Using the unnamed code at the r2SCAN+SOC level, we have calculated the density and density of states near the Fermi level of 11 crystals that contain titanium. The results are collected in the table below.

```
crystal     structure  density (g/cm³)  DOS within 0.2 eV of the Fermi level (states/eV per atom)
HfTi2C3          Immm            7.838                                                      0.130
TiTa2Si6         C222            7.489                                                      0.226
ZrTi3N4          Pmmm            5.917                                                      0.389
TiN         rock salt            5.420                                                      0.406
Ti4C3            Cmmm            4.690                                                      0.444
TiAl2          I4/mmm            3.526                                                      0.472
HfTi2MoSi4         Pm            6.656                                                      0.490
Ti3VAl2N2        P3m1            4.535                                                      0.525
TiAl4Mo          Amm2            4.560                                                      0.573
Ti3Al2W        P4/mmm            6.562                                                      0.611
TiCuRhW          P4mm           11.523                                                      0.680
```

TiCuRhW shows the highest density of the set (11.523 g/cm³). At the other end lies TiAl2, with 3.526 g/cm³. The density and the density of states near the Fermi level do not appear to be related in any systematic way here. Averaged over the 4 crystals that contain aluminium, the density is 4.796 g/cm³. For the other crystals the mean is 7.076 g/cm³.